The table below has 13 crystals of space group R-3m in it. The columns are product of resistivity and mean free path and c-axis Drude plasma energy. None of it is measured. It all comes from r2SCAN runs in the unnamed plane-wave code.

| crystal | resistivity × mean free path (×10⁻¹⁶ Ω m²) | c-axis Drude plasma energy (eV) |
|---|---|---|
| La2C | 19.5 | 2.51 |
| Li3Ga2 | 15.6 | 5.38 |
| Zr2C | 14.9 | 2.98 |
| Ta2Al3Co | 14.2 | 3.57 |
| Nb2AlN | 14.0 | 2.19 |
| V2GaC | 12.0 | 4.15 |
| HfTaC2 | 10.2 | 6.59 |
| ReB2 | 9.7 | 5.52 |
| TaVC2 | 9.5 | 4.86 |
| Au | 8.6 | 8.87 |
| Cu | 6.8 | 8.92 |
| VMoC2 | 6.1 | 6.67 |
| RhRu | 4.1 | 8.88 |

The product of resistivity and mean free path and the c-axis Drude plasma energy mostly pull in opposite directions. The crystals with the larger product of resistivity and mean free path tend to have the lower c-axis Drude plasma energy. But look at Li3Ga2 and Nb2AlN. Li3Ga2 has the larger product of resistivity and mean free path, 15.6 ×10⁻¹⁶ Ω m² against 14.0 ×10⁻¹⁶ Ω m². Yet its c-axis Drude plasma energy is higher: 5.38 eV against 2.19 eV. Here's another one. HfTaC2 has the larger product of resistivity and mean free path, 10.2 ×10⁻¹⁶ Ω m² against 9.5 ×10⁻¹⁶ Ω m² for TaVC2. But its c-axis Drude plasma energy is higher: 6.59 eV against 4.86 eV.